Band gaps of crystals that contain calcium

Values: band gaps of 14 crystals that contain calcium, obtained from r2SCAN calculations run in VASP. Each structure was first relaxed with PBEsol. Mean atomic mass comes from the formula, not from the calculations.

| crystal | structure | band gap (eV) | mean atomic mass (u) |
|---|---|---|---|
| CaTi2GeO6 | Fm-3m | 2.4 | 30.44 |
| Ca2TiTaO6 | Fm-3m | 0.0 | 40.50 |
| Ca3Ag3Sb2As | P-62m | 0.0 | 84.70 |
| Ca2TiSnO6 | P4/mmm | 2.3 | 34.27 |
| CaLaSn5Pb | Pmm2 | 0.0 | 122.47 |
| Ca4CI4 | I4/mmm | 0.3 | 75.55 |
| CaSi2 | CdI2 type | 0.0 | 32.08 |
| Ca4Al6O13 | I-43m | 4.5 | 23.05 |
| Na2CaZrO4 | C2/m | 4.2 | 30.16 |
| Ca2Si | P6_3/mmc | 0.0 | 36.08 |
| CaMgGe2O6 | R-3 | 4.6 | 30.56 |
| BaCaNb2O6 | P4/mmm | 0.0 | 45.92 |
| Ba2SrCaTi4O12 | I4/mmm | 2.2 | 39.29 |
| Ca4ZrHf3Te12 | P-1 | 0.4 | 115.91 |

CaTi2GeO6 and CaMgGe2O6 have nearly the same mean atomic mass (30.44 u, 30.56 u) but clearly different band gaps (2.4 eV, 4.6 eV). Broadly, mean atomic mass and band gap run opposite, so a higher mean atomic mass usually means a smaller band gap. Compare Ca4ZrHf3Te12 and CaSi2: the mean atomic mass is 115.91 u against 32.08 u, so higher for Ca4ZrHf3Te12, but the band gap of Ca4ZrHf3Te12, 0.4 eV, is larger than the 0.0 eV of CaSi2. The 8 crystals that contain oxygen have a mean band gap of 2.5 eV, the others one of 0.1 eV.